The table below lists the formation energy, density and mean nearest-neighbour distance of 14 crystals that contain aluminium, as calculated with PET-MAD-S 1.6+D3(BJ) in UPET.

```
crystal      structure  formation energy (eV/atom)  density (g/cm³)  mean nearest-neighbour distance (Å)
AlIn3Sb2P2          C2                     -0.2560             4.98                                2.551
AlInCdS4           R3m                     -0.9674             3.98                                2.371
InAlN2             R3m                     -0.8011             5.52                                1.947
YAlN2             R-3m                     -1.5873             5.31                                2.195
Al5InAs6          P3m1                     -0.5369             4.12                                2.463
Al5In3As2P6         C2                     -0.5468             3.74                                2.413
InAlSb2          F-43m                     -0.1999             5.06                                2.704
AlIn2BN4           I-4                     -0.6388             6.10                                1.779
Al2In2As3P          Cm                     -0.4813             4.58                                2.459
Al3SbAsP            Cm                     -0.4730             3.60                                2.433
Al2AsPSe4S4         P2                     -0.5553             3.17                                2.201
AlGaIn2As4          Cm                     -0.4324             5.18                                2.490
AlGa3As2P2        Fmm2                     -0.5150             4.38                                2.384
AlGa2P3          I-4m2                     -0.5852             3.58                                2.351
```

The highest density in the table was that of AlIn2BN4 (6.10 g/cm³), and the lowest was that of Al2AsPSe4S4 (3.17 g/cm³). The values did not reveal any clear connection between the density and the mean nearest-neighbour distance. The 3 crystals that contain nitrogen had a mean density of 5.64 g/cm³, compared with 4.22 g/cm³ for the others.